Crystals that contain selenium: effective electron mass and mean nearest-neighbour distance

For 20 crystals that contain selenium, the effective electron mass and mean nearest-neighbour distance given below were calculated with r2SCAN+rVV10, using the unnamed plane-wave code.

```
crystal        structure  electron mass (mₑ)  mean nearest-neighbour distance (Å)
MgSnSe2           P4/nmm                0.49                                2.710
NaAgSe            P4/nmm                0.11                                2.836
In6Se5S               Cm                0.12                                2.614
Ge2Sn2Se3S            Pm                0.32                                2.581
Sc2TeSe2             R3m                0.51                                2.736
Cu2GeSe2S         Cmc2_1                0.07                                2.291
In8TeSe6S           P3m1                0.12                                2.654
GaInSeS2          Cmc2_1                0.20                                2.355
Ge2SeS            P2_1/c                0.28                                2.458
Ge4TeSe2S             Cm                0.25                                2.526
Mg4CdSe2S3           R3m                0.25                                2.473
Cu2Bi2SeSO2         P4mm                0.26                                2.351
Be4Se3O            P-43m                0.39                                1.940
MgZn5Te3Se3         P3m1                0.14                                2.518
In4SeS3              R3m                0.16                                2.553
MgSc2Se4            R-3m                2.23                                2.543
K5AgSe3            P-62m                0.29                                2.969
Mg2Zn2Cd2Se5S       P3m1                0.17                                2.507
ZnSiPbSe4            I-4                0.57                                2.408
SnSeO4              Pnma                0.90                                1.744
```

No clear relation between the mean nearest-neighbour distance and the effective electron mass is apparent in the table. MgSc2Se4 and Mg2Zn2Cd2Se5S differ little in mean nearest-neighbour distance, 2.543 Å compared with 2.507 Å, but considerably in effective electron mass, 2.23 mₑ compared with 0.17 mₑ.